**Computed values of mean nearest-neighbour distance and electron affinity: sheets that contain sulfur**

Listed below are 8 sheets that contain sulfur with their mean nearest-neighbour distance and electron affinity, as obtained from PBEsol+D3 calculations in SIESTA.

```
crystal          form  mean nearest-neighbour distance (Å)  electron affinity (eV)
As2S3    single layer                               2.3034                   3.735
GaS      single layer                               2.3402                   3.584
Al2SeS       3 layers                               2.3896                   4.159
InS          2 layers                               2.5546                   3.881
SnS2         3 layers                               2.5898                   5.224
In3Se2S  single layer                               2.5919                   4.211
In4Se3S      2 layers                               2.6076                   4.532
Bi2S3    single layer                               2.7840                   5.290
```

A larger electron affinity mostly goes with a larger mean nearest-neighbour distance in this set. Against the trend, As2S3, although its electron affinity (3.735 eV) is larger than that of GaS (3.584 eV), has a mean nearest-neighbour distance of 2.3034 Å, which is smaller than the 2.3402 Å of GaS. As2S3 has the smallest mean nearest-neighbour distance in the table, at 2.3034 Å. The largest mean nearest-neighbour distance, 2.7840 Å, is found for Bi2S3.